Calculations with PBE in the unnamed plane-wave code supply the work function and density of states at the Fermi level of the 8 films with (001) faces gathered in the following table.

```
crystal        crystal structure    film  work function (eV)  DOS at the Fermi level (states/eV per atom)
ZrTi2N3(001)                Immm   9.3 Å                3.35                                          0.3
Ni2SiGe(001)              P2_1/m  11.5 Å                4.44                                          0.4
Al9Ir2(001)               P2_1/c   4.4 Å                4.41                                          0.5
TiWO4(001)               P-42_1m  11.6 Å                3.87                                          0.5
Ca2InN(001)                 Cmcm   7.5 Å                3.12                                          0.6
Cr2NiTe4(001)               C2/m  17.9 Å                4.61                                          0.8
Fe(001)                      fcc   3.5 Å                4.67                                          0.8
Ni(001)                      fcc  15.8 Å                4.92                                          1.7
```

As a rule, the density of states at the Fermi level tends to be higher where the work function is larger. Against this tendency, Ni2SiGe(001) has a larger work function than Ca2InN(001) (4.44 eV against 3.12 eV) but a lower density of states at the Fermi level (0.4 states/eV per atom against 0.6 states/eV per atom). Splitting the table, the 3 crystals that contain nickel average 1.0 states/eV per atom in density of states at the Fermi level, and the rest 0.5 states/eV per atom.